Using GPAW 26.7.0, the work function and density of states near the Fermi level of the 11 films with (100) faces collected in this table were computed with PBEsol. Structural relaxation had been carried out separately with LDA, prior to the calculations reported here.

| crystal | crystal structure | film | work function (eV) | DOS within 0.2 eV of the Fermi level (states/eV per atom) |
|---|---|---|---|---|
| Al2GaAsN2(100) | I-4m2 | 10.1 Å | 3.70 | 0.12 |
| ZrPtSi2(100) | Pmn2_1 | 8.1 Å | 4.21 | 0.36 |
| Pt4Si2GePb(100) | – | 7 Å, Pb at the surface | 4.48 | 0.38 |
| Pt2SiGe(100) | – | 7 Å, Ge at the surface | 4.90 | 0.39 |
| MgSn(100) | Pmmn | 10.6 Å | 3.83 | 0.43 |
| InPd2As(100) | Pmn2_1 | 7.1 Å | 4.65 | 0.44 |
| Si2GeC(100) | Pmn2_1 | 5.0 Å | 4.82 | 0.45 |
| Sn(100) | I4_1/amd | 17.3 Å | 4.10 | 0.48 |
| CoAuPb4(100) | I422 | 6.9 Å | 3.65 | 0.59 |
| TaW(100) | – | 11 Å, Ta at the surface | 4.11 | 1.06 |
| Ta5W7Mo2(100) | – | 11 Å, Mo at the surface | 4.12 | 1.22 |

With 4.90 eV, Pt2SiGe(100) shows the largest work function in the table, while the smallest work function, 3.65 eV, belongs to CoAuPb4(100). For these entries, knowing the density of states near the Fermi level does not allow the work function to be judged in any clear way. A mean work function of 4.73 eV is found for the 3 entries that contain germanium, while the remaining entries give 4.05 eV.